## Fermi velocity and mean nearest-neighbour distance for a set of crystals that contain iridium

Using VASP 6.6.1 with TM, the Fermi velocity and mean nearest-neighbour distance were calculated for 8 crystals that contain iridium, and the table below gives the values.

| crystal | mean Fermi velocity (×10⁵ m/s) | mean nearest-neighbour distance (Å) |
|---|---|---|
| RhIrWMo (Pmmm) | 7.004 | 2.74 |
| TaIr3 (Cu3Au type) | 6.227 | 2.75 |
| RhIr (R-3m) | 6.089 | 2.70 |
| IrRuWMo (Pmmm) | 6.026 | 2.74 |
| PtIrWMo (Pmmm) | 4.912 | 2.73 |
| PtIr (R-3m) | 4.895 | 2.73 |
| Fe2IrSn (F-43m) | 4.005 | 2.64 |
| NbCo2Ir (Heusler) | 2.470 | 2.59 |

On the whole, a higher Fermi velocity goes with a larger mean nearest-neighbour distance in this table. RhIr and PtIrWMo run against this tendency: the Fermi velocity of RhIr is higher (6.089 ×10⁵ m/s against 4.912 ×10⁵ m/s), yet its mean nearest-neighbour distance is smaller (2.70 Å against 2.73 Å). The mean nearest-neighbour distance spans from 2.59 Å for NbCo2Ir up to 2.75 Å for TaIr3.